Below are calculated values of the density and formation energy for 11 crystals of three elements. The method throughout was PBEsol, run in the unnamed plane-wave code.

| crystal | structure | density (g/cm³) | formation energy (eV/atom) |
|---|---|---|---|
| Al5BP6 | Cm | 2.449 | -0.4655 |
| Al4GaAs5 | Cm | 4.020 | -0.4112 |
| Ga6PN5 | P3m1 | 5.699 | -0.4172 |
| Bi2Se2S | Pnma | 7.562 | -0.3671 |
| AgBiO3 | R-3 | 8.398 | -0.5994 |
| Hf2Al3Ni | R-3m | 8.647 | -0.5402 |
| HfVB2 | P4/mmm | 8.956 | -0.3094 |
| In2AuSn2 | C222 | 9.030 | -0.1360 |
| MgHg7O8 | P3m1 | 9.781 | -0.5016 |
| Pt2SiGe | P2_1/m | 13.097 | -0.6238 |
| PtIr3Sn4 | R3 | 14.502 | -0.1499 |

Sorting by density does not bring the formation energy into any recognisable order here. The density is highest for PtIr3Sn4 (14.502 g/cm³) and lowest for Al5BP6 (2.449 g/cm³). Of the crystals listed, 3 contain aluminium. Their mean density is 5.039 g/cm³, whilst the others come to 9.628 g/cm³.